Calculated values of Poisson's ratio, minimum direct gap and entropy at 298 K for crystals that contain tellurium

The table lists the Poisson's ratio, minimum direct gap and entropy at 298 K of 7 crystals that contain tellurium, calculated with r2SCAN in VASP.

| crystal | structure | Poisson's ratio | minimum direct gap (eV) | entropy at 298 K (J/(K·mol of atoms)) |
|---|---|---|---|---|
| TlAgTe | Pnma | 0.36 | 0.97 | 58.8 |
| HgTe | P3_221 | 0.21 | 1.06 | 56.3 |
| Cd2TeSe | I-42d | 0.36 | 1.02 | 45.5 |
| Cu2HgSiTe4 | I-42m | 0.30 | 0.32 | 41.9 |
| SiTe2 | I-42d | 0.23 | 1.79 | 39.7 |
| Mg2TeSe | P-4m2 | 0.34 | 2.53 | 34.9 |
| Mg2TeS | I-42d | 0.34 | 3.12 | 31.4 |

No clear relation between the minimum direct gap and the Poisson's ratio appeared in this table.